This table gives the volume per atom and minimum direct gap of 10 crystals of two elements. All values were calculated with revPBE using SIESTA.

```
crystal            volume per atom (Å³)  minimum direct gap (eV)
CaF2 (Pmc2_1)                    15.045                    6.694
SiO2 (P3_221)                    13.357                    6.057
Na2O (Pn-3m)                     22.141                    0.685
ZnO (zinc blende)                12.542                    0.916
HfO2 (fluorite)                  11.169                    3.809
SiO2 (rutile)                     8.171                    4.702
TiO2 (rutile)                    10.833                    1.789
SiO2 (fluorite)                   8.212                    1.931
B4C (R-3m)                        7.576                    1.469
GeO2 (C222_1)                    17.049                    3.027
```

The smallest minimum direct gap in this set is that of Na2O (0.685 eV), and the largest is that of CaF2 (6.694 eV). I could not identify a clear trend linking the minimum direct gaps to the volumes per atom in this set.